**Point defects in crystals that contain nitrogen: change in volume per atom, distance to the site's neighbours and density of states near the Fermi level**

Listed below are 13 point defects in crystals that contain nitrogen together with their change in volume per atom, distance to the site's neighbours and density of states near the Fermi level, as obtained from calculations with PBEsol in the unnamed plane-wave code.

```
crystal     crystal structure                                           defect  change in volume (%)  mean distance to neighbours (Å)  DOS within 0.4 eV of the Fermi level (states/eV per atom)
Ta5NbN6                    Pm                        V-doped, cell of 24 atoms                -1.181                           1.9521                                                      0.141
W3Mo2N5                    Cm                       Cr-doped, cell of 30 atoms                -0.981                           2.1787                                                      0.515
ZrTaNb2N4                P3m1                       Ti-doped, cell of 32 atoms                -0.575                           2.1810                                                      0.273
Ga2AsN                    R3m                        S-doped, cell of 28 atoms                -0.338                           2.3558                                                      0.116
Ti2N                 I4_1/amd                       Mo-doped, cell of 30 atoms                -0.258                           2.0892                                                      0.499
Ta4Nb4CN3                P3m1                        W-doped, cell of 48 atoms                -0.247                           2.1336                                                      0.391
ZrN                      Immm  6.25% Hf, +3% biaxial strain in the (110) plane                -0.052                           2.2728                                                      0.317
Hf4Ti3N7                 R-3m                                          3.57% O                 0.104                           2.2636                                                      0.343
HfTaN2                   Amm2                                         8.33% Zr                 0.117                           2.2486                                                      0.322
MoN                  P6_3/mmc                                         2.78% Na                 0.180                           2.2450                                                      0.407
TiTa2CN2                   Pm                                            25% B                 0.823                           2.2168                                                      0.407
ZrHfCN                    R3m                                         12.5% Pb                 2.246                           2.4572                                                      0.248
Ta3Nb3C2N4                 Cm                                           25% Si                 4.381                           2.3630                                                      0.369
```

The crystals ZrHfCN with 12.5% Pb and V-doped Ta5NbN6 mark the two ends of the range in distance to the site's neighbours, with 2.4572 Å and 1.9521 Å, respectively. Crystals with a larger distance to the site's neighbours tend to have a larger change in volume per atom as well, although the relation is not strict. The trend does not hold for all pairs. The distance to the site's neighbours of S-doped Ga2AsN is larger than that of TiTa2CN2 with 25% B (2.3558 Å against 2.2168 Å), but its change in volume per atom is smaller (-0.338 % against 0.823 %).